Listed below are 14 crystals of three elements together with their mean nearest-neighbour distance, band gap and density, as calculated in CP2K 2026.2 at the PBE+D3(BJ) level. The column of mean atomic masses needs no calculation, since it comes straight from the formula. Band gaps calculated with PBE+D3(BJ) are usually smaller than measured ones.

```json
[
  {"crystal": "SnSiO4", "structure": "Pmmm", "mean atomic mass (u)": 35, "mean nearest-neighbour distance (Å)": 1.8902, "band gap (eV)": 1.4, "density (g/cm³)": 5.6},
  {"crystal": "Si2GeC", "structure": "R3m", "mean atomic mass (u)": 35, "mean nearest-neighbour distance (Å)": 2.0391, "band gap (eV)": 0.0, "density (g/cm³)": 3.7},
  {"crystal": "Cu2GeSe3", "structure": "Imm2", "mean atomic mass (u)": 73, "mean nearest-neighbour distance (Å)": 2.3889, "band gap (eV)": 0.0, "density (g/cm³)": 5.6},
  {"crystal": "SrCaF4", "structure": "P4/mmm", "mean atomic mass (u)": 34, "mean nearest-neighbour distance (Å)": 2.4335, "band gap (eV)": 6.8, "density (g/cm³)": 3.7},
  {"crystal": "CdAgN", "structure": "P6_3/mmc", "mean atomic mass (u)": 78, "mean nearest-neighbour distance (Å)": 2.4520, "band gap (eV)": 0.0, "density (g/cm³)": 8.4},
  {"crystal": "Ba2CuS3", "structure": "P-6", "mean atomic mass (u)": 72, "mean nearest-neighbour distance (Å)": 2.4809, "band gap (eV)": 0.0, "density (g/cm³)": 3.5},
  {"crystal": "Cd3Se2S", "structure": "Imm2", "mean atomic mass (u)": 88, "mean nearest-neighbour distance (Å)": 2.5809, "band gap (eV)": 0.7, "density (g/cm³)": 5.3},
  {"crystal": "BiSbS3", "structure": "Cm", "mean atomic mass (u)": 85, "mean nearest-neighbour distance (Å)": 2.5850, "band gap (eV)": 0.5, "density (g/cm³)": 5.9},
  {"crystal": "BaGeAs2", "structure": "P3m1", "mean atomic mass (u)": 90, "mean nearest-neighbour distance (Å)": 2.5914, "band gap (eV)": 0.0, "density (g/cm³)": 4.5},
  {"crystal": "CsAuF2", "structure": "R-3m", "mean atomic mass (u)": 92, "mean nearest-neighbour distance (Å)": 2.6679, "band gap (eV)": 0.4, "density (g/cm³)": 7.5},
  {"crystal": "Cd4Te3Se", "structure": "P-43m", "mean atomic mass (u)": 114, "mean nearest-neighbour distance (Å)": 2.7427, "band gap (eV)": 0.6, "density (g/cm³)": 5.6},
  {"crystal": "BiSBr", "structure": "Pnma", "mean atomic mass (u)": 107, "mean nearest-neighbour distance (Å)": 2.7904, "band gap (eV)": 1.8, "density (g/cm³)": 6.6},
  {"crystal": "BaBrF", "structure": "P4/nmm", "mean atomic mass (u)": 79, "mean nearest-neighbour distance (Å)": 2.9372, "band gap (eV)": 5.2, "density (g/cm³)": 5.0},
  {"crystal": "Ba3BiN", "structure": "Pm-3m", "mean atomic mass (u)": 127, "mean nearest-neighbour distance (Å)": 3.0167, "band gap (eV)": 0.0, "density (g/cm³)": 6.1}
]
```

The mean nearest-neighbour distance and the mean atomic mass tend to rise together: a larger mean nearest-neighbour distance mostly goes with a higher mean atomic mass. The trend does not hold for BaBrF and BaGeAs2. Although the mean nearest-neighbour distance of BaBrF is larger (2.9372 Å against 2.5914 Å), its mean atomic mass of 79 u is lower than the 90 u of BaGeAs2. The mean nearest-neighbour distance ranges from 1.8902 Å for SnSiO4 up to 3.0167 Å for Ba3BiN.